We ran LDA calculations in Quantum ESPRESSO for 13 point defects in crystals that contain indium. The table shows the resulting outward shift of the neighbours and defect formation energy.

| crystal | crystal structure | defect | mean outward shift of neighbours (Å) | defect formation energy (eV) |
|---|---|---|---|---|
| InAs | zinc blende | In vacancy, cell of 31 atoms | -0.42 | 2.9 |
| AlGaIn2O6 | P-6m2 | Ga-on-In antisite, cell of 30 atoms | -0.13 | -0.5 |
| GaIn2N3 | P3m1 | N vacancy (site 1 of 6), cell of 35 atoms | -0.10 | 1.9 |
| In2Bi | P6_3/mmc | Bi vacancy, cell of 35 atoms | -0.09 | 0.9 |
| ScZnInO4 | R3m | O vacancy (next to 1 Sc and 3 Zn), cell of 27 atoms | -0.07 | 5.1 |
| InSb | zinc blende | In-on-Sb antisite, cell of 32 atoms | -0.06 | 1.1 |
| InAg3 | Cu3Au type | In vacancy, cell of 31 atoms | -0.05 | 1.1 |
| YScInN3 | P3m1 | Sc-on-In antisite, cell of 24 atoms | -0.05 | -4.3 |
| InGaZnO4 | R3m | O vacancy (next to 1 Ga and 3 In), cell of 27 atoms | -0.02 | 4.9 |
| Ti4AlInC2 | P-6m2 | C vacancy, cell of 31 atoms | 0.06 | 3.3 |
| AlIn2Sb3 | P3m1 | In-on-Al antisite, cell of 24 atoms | 0.11 | 0.1 |
| GaIn3N4 | P6_3mc | In-on-Ga antisite, cell of 32 atoms | 0.15 | 1.3 |
| YSc3InN5 | Cm | Sc vacancy (site 3 of 3), cell of 29 atoms | 0.18 | 9.6 |

Sorted by defect formation energy, the crystals show no clear pattern in outward shift of the neighbours.